For 16 gallium-doped crystals that contain sulfur, this entry gives change in volume per atom and distance to the site's neighbours as obtained from r2SCAN calculations in the unnamed plane-wave code.

```
crystal,crystal structure,defect,change in volume (%),mean distance to neighbours (Å)
MgCu2SiS4,Pmn2_1,"Ga-doped, cell of 32 atoms",1.131,2.269
ZnS,R3m,"Ga-doped, cell of 40 atoms",1.240,2.453
ZnCdSeS,P3m1,"Ga-doped, cell of 36 atoms",1.231,2.543
Mg2InAgS4,I-42m,"Ga-doped, cell of 40 atoms",0.347,2.432
Zn3Hg3Te2Se3S,P31m,"Ga-doped, cell of 36 atoms",1.156,2.598
ZnCd3Te2S2,Cmm2,"Ga-doped, cell of 32 atoms",1.107,2.535
In2Ni3S2,R-3m,"Ga-doped, cell of 28 atoms",-1.268,2.611
In2S3,R-3c,"Ga-doped, cell of 30 atoms",-1.584,2.513
MgZn5S6,Cm,"Ga-doped, cell of 36 atoms",1.217,2.449
HgS,P6_3mc,"Ga-doped, cell of 36 atoms",-0.670,2.323
Cd4Te3S,Pmm2,"Ga-doped, cell of 32 atoms",-0.062,2.744
Ag2HgSiS4,I-42m,"Ga-doped, cell of 32 atoms",-0.628,2.489
Mg2Zn4Te3S3,Cm,"Ga-doped, cell of 36 atoms",1.110,2.534
Zn2Cd2HgS5,R3m,"Ga-doped, cell of 40 atoms",1.119,2.411
MgZn3Hg2S6,Cm,"Ga-doped, cell of 24 atoms",1.679,2.316
In2CS,R3m,"Ga-doped, cell of 52 atoms",-0.844,1.943
```

- The change in volume per atom ranges from -1.584 % for Ga-doped In2S3 to 1.679 % for Ga-doped MgZn3Hg2S6.
- No clear relation between distance to the site's neighbours and change in volume per atom appears in this table.
- Split by whether they contain zinc, the crystals give mean changes in volume per atom of 1.232 % for the 8 that do and -0.447 % for the others.